Calculated mean nearest-neighbour distances of crystals that contain lutetium

The 8 crystals that contain lutetium in the table below are compared by their mean nearest-neighbour distances, which were computed with SevenNet at the SevenNet-0 level. The column for mean atomic mass follows from the formula alone and is therefore not a calculated result.

```
crystal             mean nearest-neighbour distance (Å)  mean atomic mass (u)
LuYAl2O6 (P4/mmm)                                  2.00                  41.4
LuVO4 (I4_1/amd)                                   1.82                  48.3
LuScO3 (P2/m)                                      2.13                  53.6
LuC2 (I4/mmm)                                      1.66                  66.3
LuAlBi2O6 (P4/mmm)                                 2.11                  71.6
Lu2MgGa (Heusler)                                  3.11                 111.0
LuAg2 (I4/mmm)                                     3.02                 130.2
LuBiSb (C2)                                        3.12                 168.6
```

- The two ends of the range of mean nearest-neighbour distance are LuBiSb, with the largest mean nearest-neighbour distance of 3.12 Å, and LuC2, with the smallest mean nearest-neighbour distance of 1.66 Å.
- There is a tendency in the table for a larger mean nearest-neighbour distance to go together with a higher mean atomic mass, even if not every crystal fits it.
- One exception can be seen when comparing LuYAl2O6 with LuC2. Although LuYAl2O6 has the larger mean nearest-neighbour distance (2.00 Å against 1.66 Å), its mean atomic mass of 41.4 u is lower than that of LuC2, which is 66.3 u.